We calculated the formation energy, Fermi velocity, volume per atom and density of states near the Fermi level of 7 crystals that contain rhodium. The method was RPBE, and the program was Quantum ESPRESSO 7.5.

| crystal | formation energy (eV/atom) | mean Fermi velocity (×10⁵ m/s) | volume per atom (Å³) | DOS within 0.2 eV of the Fermi level (states/eV per atom) |
|---|---|---|---|---|
| AlRh (CsCl type) | -1.0677 | 5.41 | 13.684 | 0.294 |
| Al2RhIr (P4/mmm) | -0.9933 | 4.38 | 13.835 | 0.321 |
| Al2CuRh (P4/mmm) | -0.6289 | 6.68 | 13.739 | 0.384 |
| Al2RhRu (P4/mmm) | -0.8871 | 5.56 | 13.713 | 0.409 |
| InRh (CsCl type) | -0.3531 | 3.89 | 17.522 | 0.602 |
| MgRh (CsCl type) | -0.4307 | 5.85 | 15.703 | 0.643 |
| FeRh (CsCl type) | -0.1255 | 2.89 | 14.087 | 1.020 |

- Crystals with a higher formation energy mostly have a larger volume per atom as well. There are exceptions.
- Compare Al2CuRh and Al2RhIr: formation energy -0.6289 eV/atom and -0.9933 eV/atom, volume per atom 13.739 Å³ and 13.835 Å³. Here the crystal with the higher formation energy has the smaller volume per atom, against the trend.
- InRh has the largest volume per atom in the table, 17.522 Å³. AlRh has the smallest, 13.684 Å³.